### Calculated bulk modulus, density and Young's modulus for crystals that contain tungsten

This entry holds the bulk modulus, density and Young's modulus of 18 crystals that contain tungsten, as calculated with MACE-MPA-0 in MACE.

```
crystal             bulk modulus (GPa)  density (g/cm³)  Young's modulus (GPa)
Ta3Ru5W2 (P4/mmm)                  238            15.07                 210.70
Fe3WSb4 (P2/m)                     104             9.32                 124.78
TiAlWC (P6_3mc)                    213             8.40                 303.05
NiIrW2 (Pmm2)                      309            18.01                 313.65
W2TeO9 (Cmmm)                      149             5.74                 241.48
V2WMoO8 (P1)                       185             6.54                 192.94
HfWO5 (Pmn2_1)                     173             7.12                 177.79
Ti2TaAlW4 (P4/mmm)                 185            13.44                 124.30
W2MoSi5Ge (Cm)                     268             9.04                 445.76
TiV2W3N6 (Imm2)                    358            11.46                 412.15
Ta2CuW (P4/mmm)                    217            15.63                 207.85
HfWO4 (Pc)                         186            10.05                 173.67
TaW (Cmmm)                         297            17.83                 257.99
TaVWC3 (Imm2)                      334            12.17                 406.95
TiWSi2Ge2 (C2)                     175             8.22                 285.65
TiWSi4 (P4/nmm)                    188             6.98                 308.71
HfWS4 (I-4)                         20             5.22                  20.69
TaAlW4Mo2 (P4/mmm)                 287            14.72                 253.31
```

Of all entries, NiIrW2 shows the highest density (18.01 g/cm³) and HfWS4 the lowest (5.22 g/cm³). On the whole, the bulk modulus rises with the density: where the density is higher, the bulk modulus is mostly higher too. For Fe3WSb4 and TiWSi4 the order is different: Fe3WSb4 has the higher density (9.32 g/cm³ versus 6.98 g/cm³), while its bulk modulus (104 GPa) is lower than that of TiWSi4 (188 GPa). Taking the 6 crystals that contain tantalum separately, their mean density comes to 14.81 g/cm³, while the others average 8.84 g/cm³.